### Table of maximum atomic spin moments for crystals that contain oxygen

We calculate the maximum atomic spin moments of 9 crystals that contain oxygen. We use mBJ and run the calculations in VASP. The table below shows the results. The crystal structures come from an earlier relaxation with PBE. The formula fixes the mean atomic mass. The calculations do not produce it.

```
crystal          max. spin moment of an atom (μB)  mean atomic mass (u)
ZrMnB2O6 (R-3)                               4.69                 26.38
NiO (R-3m)                                   1.74                 37.35
HfVO4 (P-4m2)                                0.88                 48.90
Ti2MnNiO6 (R3)                               4.50                 30.54
TiMn2SnO6 (R3)                               4.59                 37.24
YSc2TiO6 (R32)                               0.87                 32.27
CuSiO3 (Ibam)                                0.81                 27.93
Co3O4 (Fd-3m)                                3.08                 34.40
KHf2FeO6 (Amm2)                              4.04                 54.79
```

The maximum atomic spin moment neither rises nor falls in any clear way with the mean atomic mass here. The 3 crystals that contain manganese have a mean maximum atomic spin moment of 4.59 μB. The others have a mean of 1.90 μB.